### Computed density and transverse speed of sound across crystals that contain gallium

So far, 8 crystals that contain gallium have been calculated with SevenNet-l3i5 in SevenNet, and their density and transverse speed of sound are listed in the table.

\begin{tabular}{lrrr}
\hline
crystal & structure & density (g/cm³) & transverse speed of sound (km/s) \\
\hline
ScGaP2O8 & P-4 & 2.340 & 2.454 \\
AlGaIn2S6 & P-6m2 & 4.003 & 2.502 \\
Al2GaIn5As2P6 & Cm & 4.311 & 2.810 \\
Ga5SbAs3P & R3m & 4.984 & 2.409 \\
GaIn3Sb2P2 & R3m & 5.009 & 1.919 \\
ZnGaInTe4 & I-4 & 5.421 & 1.674 \\
Y6ScGaN8 & C2/m & 5.713 & 4.021 \\
Ga2CO & P-6m2 & 5.863 & 3.223 \\
\hline
\end{tabular}

In this table, density and transverse speed of sound show no clear relation to each other. Ranked by density, Ga2CO stands at the top with 5.863 g/cm³ and ScGaP2O8 at the bottom with 2.340 g/cm³. On average, the density comes to 4.161 g/cm³ for the 4 crystals that contain phosphorus, against 5.250 g/cm³ for the rest.